Calculated bulk modulus and Young's modulus for crystals that contain germanium

This entry covers 10 crystals that contain germanium. Their bulk modulus and Young's modulus come from MACE-MPA-0 calculations run in MACE.

<table>
<tr><th>crystal</th><th>bulk modulus (GPa)</th><th>Young's modulus (GPa)</th></tr>
<tr><td>ZrSi2GeO8 (P-1)</td><td>226.23</td><td>336.4</td></tr>
<tr><td>SiGe3Sn4O16 (Immm)</td><td>195.97</td><td>275.0</td></tr>
<tr><td>ZrHfGe2O8 (I-4)</td><td>210.30</td><td>237.3</td></tr>
<tr><td>Co4SiGe3 (R3)</td><td>180.98</td><td>232.4</td></tr>
<tr><td>NiRu3SiGe (Pmn2_1)</td><td>236.57</td><td>205.3</td></tr>
<tr><td>NdMn6Si3Ge3 (P3m1)</td><td>119.59</td><td>199.9</td></tr>
<tr><td>Si4Ge (R-3m)</td><td>82.02</td><td>118.1</td></tr>
<tr><td>Si3Ge2SnC2 (Cm)</td><td>92.53</td><td>90.1</td></tr>
<tr><td>Ge4Te2SeS (C2/m)</td><td>56.17</td><td>81.8</td></tr>
<tr><td>TiGe (P6_3/mmc)</td><td>91.66</td><td>66.5</td></tr>
</table>

Of all the crystals listed, ZrSi2GeO8 comes out with the highest Young's modulus (336.4 GPa), while TiGe has the lowest (66.5 GPa). As a rule, the Young's modulus and the bulk modulus go up together here, though not in every case.

SiGe3Sn4O16 does not fit this tendency. Its Young's modulus is higher than that of NiRu3SiGe (275.0 GPa against 205.3 GPa), yet its bulk modulus is lower (195.97 GPa against 236.57 GPa). Splitting the table helps here: 3 crystals contain oxygen, with a mean Young's modulus of 282.9 GPa, against 142.0 GPa for the others.